Density, lattice parameter c and minimum optical phonon frequency computed for crystals of space group C2

The table lists the density, lattice parameter c and minimum optical phonon frequency of 6 crystals of space group C2. All values were calculated with r2SCAN+D3(BJ) in the unnamed code.

| crystal | density (g/cm³) | c (Å) | min. optical phonon at Γ (cm⁻¹) |
|---|---|---|---|
| InPSe2S2 | 3.92 | 5.73 | 54.7 |
| GaPSe2S2 | 3.73 | 5.54 | 63.9 |
| AlPSe2S2 | 3.24 | 5.58 | 68.6 |
| ScPSe2S2 | 3.40 | 6.12 | 67.3 |
| BaNaAgSnSe4 | 5.12 | 7.42 | 30.7 |
| BiTeS2 | 5.55 | 6.95 | 31.7 |

Where the density is higher, the minimum optical phonon frequency is usually lower. The trend does not hold for BiTeS2 relative to BaNaAgSnSe4. The density is higher for BiTeS2 (5.55 g/cm³) than for BaNaAgSnSe4 (5.12 g/cm³). The minimum optical phonon frequency of BiTeS2 (31.7 cm⁻¹) is nonetheless higher than that of BaNaAgSnSe4 (30.7 cm⁻¹).

Of the crystals listed, AlPSe2S2 has the highest minimum optical phonon frequency, at 68.6 cm⁻¹. The lowest minimum optical phonon frequency belongs to BaNaAgSnSe4, at 30.7 cm⁻¹. Moving one element down its group gives the series AlPSe2S2 68.6 cm⁻¹, GaPSe2S2 63.9 cm⁻¹, InPSe2S2 54.7 cm⁻¹. The minimum optical phonon frequency goes down with each step.